For 6 crystals of the NiAs type that contain nitrogen, maximum zone-centre phonon frequency without LO shift and lattice parameter a were calculated with PBE using VASP 6.6.1 and are tabulated below. The mean atomic mass is not calculated but follows from the formula.

```
crystal  max. phonon at Γ, no LO shift (cm⁻¹)  mean atomic mass (u)  a (Å)
TaN                                       650                    97   2.97
GaN                                       571                    42   3.01
HfN                                       642                    96   3.15
NbN                                       639                    53   2.98
AlN                                       775                    20   2.85
ZrN                                       617                    53   3.19
```

The lattice parameter a ranges from 2.85 Å for AlN to 3.19 Å for ZrN. Where the lattice parameter a is larger, the maximum zone-centre phonon frequency without LO shift is mostly lower. Compared with GaN, HfN has the larger lattice parameter a (3.15 Å against 3.01 Å), yet its maximum zone-centre phonon frequency without LO shift of 642 cm⁻¹ is higher than the 571 cm⁻¹ of GaN.